### Calculated values of outward shift of the neighbours and defect formation energy across point defects in crystals that contain germanium

The table lists the outward shift of the neighbours and defect formation energy of 10 point defects in crystals that contain germanium. We calculate all values with r2SCAN in the unnamed plane-wave code.

| crystal | crystal structure | defect | mean outward shift of neighbours (Å) | defect formation energy (eV) |
|---|---|---|---|---|
| Si5Ge3Sn6 | Cm | Si vacancy (next to 1 Ge and 3 Si), cell of 27 atoms | −0.56 | 2.1 |
| GePb2 | I-4m2 | Ge-on-Pb antisite (next to 2 Ge and 2 Pb), cell of 30 atoms | −0.22 | −0.7 |
| Si2GeSn | P3m1 | Si-on-Ge antisite, cell of 36 atoms | −0.04 | 0.1 |
| Ca2GeO4 | P2_1/c | O vacancy (site 4 of 4), cell of 27 atoms | −0.38 | 3.9 |
| GeSn4C3 | R3m | Sn-on-Ge antisite, cell of 32 atoms | 0.12 | 1.1 |
| SiGe4SnN8 | I-4 | Ge vacancy, cell of 27 atoms | 0.07 | 7.7 |
| SiGe2SnO8 | C2/m | Sn-on-Ge antisite, cell of 36 atoms | 0.12 | 0.3 |
| Si4GeC3 | P-4m2 | Si-on-Ge antisite, cell of 32 atoms | −0.04 | −0.3 |
| SiGe3Sn2N8 | R3m | Sn-on-Ge antisite, cell of 28 atoms | 0.09 | 0.7 |
| Si8Ge5Sn | R3m | Sn-on-Ge antisite (site 1 of 5), cell of 42 atoms | 0.14 | 0.5 |

The outward shift of the neighbours and the defect formation energy show no clear relation in this table. The Sn-on-Ge antisite in Si8Ge5Sn has the largest outward shift of the neighbours in the table (0.14 Å), and the Si vacancy in Si5Ge3Sn6 has the smallest outward shift of the neighbours (−0.56 Å). The defects here are neutral. Their energies assume that atoms are exchanged with the pure elements.